Summary of calculated defect formation energy and maximum gap near the Fermi level in point defects in crystals that contain indium

We calculated the defect formation energy and maximum gap near the Fermi level of 15 point defects in crystals that contain indium with PBEsol, using SIESTA, and collect the results here.

```
crystal    crystal structure                                                                                defect  defect formation energy (eV)  max. gap near the Fermi level (eV)
In2AsP                  Pmm2                                            In vacancy (site 1 of 6), cell of 23 atoms                         3.641                                0.20
GaInN2                  P3m1  In vacancy (site 1 of 2), +2.4% biaxial strain in the (0001) plane, cell of 31 atoms                         6.040                                0.22
InAs             zinc blende                                                          As vacancy, cell of 31 atoms                         2.573                                0.41
YSc3InN5                 R3m                                                      H interstitial, cell of 31 atoms                         0.615                                0.41
Sc5InN6                 Cmmm                                            Sc vacancy (site 1 of 3), cell of 23 atoms                         9.561                                0.73
InGaZnO4                 R3m                                                     Zn interstitial, cell of 29 atoms                         3.489                                0.84
ScGaIn2N4               P3m1                                                      H interstitial, cell of 33 atoms                         1.159                                0.91
AlGaIn6N8               P3m1                                             N vacancy (site 3 of 4), cell of 31 atoms                         2.402                                1.15
YScInN3                 P3m1                                                     Li interstitial, cell of 25 atoms                         2.590                                1.21
AlGa2InP4              I-42m                                                     Li interstitial, cell of 33 atoms                         0.485                                1.48
ScZnInO4                 R3m              O interstitial, +3% biaxial strain in the (0001) plane, cell of 29 atoms                         0.746                                1.48
Al2GaInN4              P-42m                                                   In-on-Al antisite, cell of 32 atoms                         3.282                                1.83
AlGaIn2O6                 Cm                                             O vacancy (site 4 of 6), cell of 29 atoms                         4.348                                2.00
Al5InN6                 P3m1                                                   Al-on-In antisite, cell of 48 atoms                        -3.927                                2.19
ScInO3                   R32                                                   In-on-Sc antisite, cell of 40 atoms                         5.205                                2.68
```

In this table there is no clear relation between the defect formation energy and the maximum gap near the Fermi level. In this table, the Sc vacancy in Sc5InN6 has the highest defect formation energy, at 9.561 eV, and the Al-on-In antisite in Al5InN6 the lowest, at -3.927 eV.